Crystals of three elements: band gaps

Using VASP with r2SCANh, we computed the band gaps of 17 crystals of three elements. The table gives the values. Structure relaxation had been done in advance, with PBEsol. The mean atomic mass in the table was taken from the formula, not calculated.

```
crystal,structure,band gap (eV),mean atomic mass (u)
Ca3SnO,Pm-3m,0.489,51
K6NCl3,Fm-3m,0.537,35
Ca3BiAs,Pm-3m,0.827,81
Cu2AuI3,P3m1,1.643,117
Sc3AlN4,P-6m2,2.077,27
SnPbO3,I4/m,2.545,75
GeSnO4,Pmn2_1,2.584,43
NbTl3Se4,I-43m,2.644,128
TaTl3Se4,I-43m,2.848,139
Ca2MgSe3,Immm,3.285,57
PbZrO3,cubic perovskite,3.511,69
Sc3AlN4,P-43m,3.759,27
ScAl2N3,P3m1,4.115,23
NdTaO4,P2/c,4.147,65
HfSnO4,P-42_1m,4.215,60
HfTiO4,I4_1/a,4.523,48
LiMnCl3,R-3,4.622,34
```

Across the table, the mean atomic mass gave no clear indication of the band gap. The largest band gap in the table was found for LiMnCl3, at 4.622 eV. The smallest band gap was that of Ca3SnO, at 0.489 eV. For the 3 crystals that contain calcium, the mean band gap came to 1.534 eV, compared with 3.126 eV for the others.